The band gap and electron affinity of films that contain phosphorus, calculated

Listed below are 15 films that contain phosphorus with their band gap and electron affinity. All values were calculated with PBE, using CP2K. The structures had been relaxed beforehand with PBEsol.

```
crystal          crystal structure    film  band gap (eV)  electron affinity (eV)
Mg2P2O7(110)                  C2/m  15.0 Å            4.9                    2.34
In2AsP(11-20)                  R3m   6.3 Å            0.5                    4.59
Al3Ga2P4N(010)                  Cm   7.4 Å            1.5                    4.15
Ga2InAs2P(100)                Imm2   8.1 Å            1.1                    3.82
Al2GaAsP2(010)                Imm2   5.9 Å            0.3                    5.03
Al6Sb3As2P(010)                 Cm  18.7 Å            0.5                    4.37
Al5As3P2(010)                   Cm   4.0 Å            2.1                    3.68
Al2GaAs2P(100)                Imm2   4.0 Å            1.9                    3.68
Li3P(10-10)               P6_3/mmc   3.6 Å            0.9                    2.14
In3AsPN(11-20)                P3m1   6.0 Å            0.5                    4.49
B2PN(11-20)                   P3m1   8.6 Å            0.8                    3.89
Al3As2P(010)                    Cc  17.9 Å            1.0                    4.58
AlBP2(11-20)                   R3m   8.8 Å            0.4                    4.64
Al4AsP3(010)                    Cm   7.8 Å            1.3                    4.34
Al2In3SbP4(010)                 Cm   8.2 Å            1.3                    4.06
```

Of the crystals listed, Mg2P2O7(110) has the largest band gap (4.9 eV). The smallest belongs to Al2GaAsP2(010) (0.3 eV). Crystals with a larger electron affinity mostly have a smaller band gap. Al3Ga2P4N(010) and Li3P(10-10) are an exception. The electron affinity of Al3Ga2P4N(010), 4.15 eV, exceeds that of Li3P(10-10), 2.14 eV, yet the band gap of Al3Ga2P4N(010) is larger: 1.5 eV against 0.9 eV.